## Table of minimum direct gap and electron affinity for sheets that contain selenium

The table below lists the minimum direct gap and electron affinity of 9 sheets that contain selenium, all calculated with MS2 in VASP. Before these calculations, the structures had been relaxed with PBE+D3(BJ).

| crystal | form | minimum direct gap (eV) | electron affinity (eV) |
|---|---|---|---|
| ZrHfSe4 | 2 layers | 0.51 | 5.21 |
| GeSn2Se6 | 3 layers | 0.78 | 5.38 |
| BiSbTe2Se | single layer | 1.07 | 4.37 |
| ZrSe2 | 4 layers | 1.28 | 5.33 |
| SnSe2 | single layer | 1.39 | 5.13 |
| MoSe2 | 2 layers | 1.54 | 4.03 |
| WMoSe2S2 | single layer | 1.61 | 3.97 |
| MoSeS | 2 layers | 1.68 | 3.75 |
| ZnPbSe2 | single layer | 1.84 | 4.49 |

Look down the table and a trend appears: crystals whose electron affinity is larger usually have a minimum direct gap that is smaller. The trend does not hold for SnSe2 and BiSbTe2Se. With 5.13 eV against 4.37 eV, SnSe2 is the one whose electron affinity is larger, but its minimum direct gap is larger (1.39 eV against 1.07 eV).

The 3 crystals that contain molybdenum have a mean electron affinity of 3.92 eV, compared with 4.99 eV for the rest. Of all the crystals here, GeSn2Se6 has the largest electron affinity (5.38 eV) and MoSeS the smallest (3.75 eV).